Calculated minimum direct gaps of crystals that contain gallium

The following table gathers 20 crystals that contain gallium, together with their minimum direct gaps as calculated at the GLLB-SC level in GPAW. The crystal structures used here had been relaxed beforehand with HSE06. The mean atomic mass is included for comparison. It follows from the formula rather than from any calculation.

| crystal | structure | minimum direct gap (eV) | mean atomic mass (u) |
|---|---|---|---|
| GaBN2 | P3m1 | 5.11 | 27.14 |
| Al3GaP4 | Amm2 | 2.74 | 34.32 |
| AlGa2N3 | P3m1 | 4.00 | 34.74 |
| GaCuO2 | R-3m | 2.96 | 41.32 |
| GaN | zinc blende | 3.00 | 41.87 |
| AlGa4InN6 | Cmmm | 2.35 | 42.06 |
| GaCuS2 | I-42d | 2.18 | 49.35 |
| GaAgO2 | R-3m | 2.82 | 52.40 |
| AgGaS2 | I-42d | 2.31 | 60.43 |
| AgGaS2 | P3m1 | 2.10 | 60.43 |
| GaCd2CuS4 | I-42m | 2.03 | 60.79 |
| GaInP2 | P3m1 | 1.16 | 61.62 |
| GaInAsP | Pmm2 | 0.85 | 72.61 |
| GaCuSe2 | I-42d | 1.05 | 72.80 |
| Ga2Se3 | Cc | 2.25 | 75.27 |
| Zn2GaCuTe4 | I-42m | 1.34 | 96.80 |
| GaCuTe2 | I-42d | 0.95 | 97.12 |
| NaGa2AgTe4 | I-4 | 1.50 | 97.59 |
| GaAgTe2 | I-42d | 0.82 | 108.20 |
| Ga2Te5 | I4/m | 1.77 | 111.06 |

Crystals with a higher mean atomic mass tend to have a smaller minimum direct gap. Not every pair follows the trend. Compare Ga2Te5 and GaInAsP: the mean atomic mass is 111.06 u for Ga2Te5 and 72.61 u for GaInAsP, while the minimum direct gap is 1.77 eV and 0.85 eV, so here the minimum direct gap is larger for the crystal whose mean atomic mass is higher.

A further exception is GaN. Its mean atomic mass of 41.87 u is higher than that of Al3GaP4, which has 34.32 u, but its minimum direct gap is larger, at 3.00 eV compared with 2.74 eV. Consider the series GaCuS2 2.18 eV, GaCuSe2 1.05 eV, GaCuTe2 0.95 eV, in which a single element is replaced by the next one down its group. The minimum direct gap drops at each step. Grouping the crystals gives the following means for the minimum direct gap: 3.62 eV for the 4 that contain nitrogen, and 1.80 eV for the remainder. The minimum direct gap is largest for GaBN2, at 5.11 eV, and smallest for GaAgTe2, at 0.82 eV.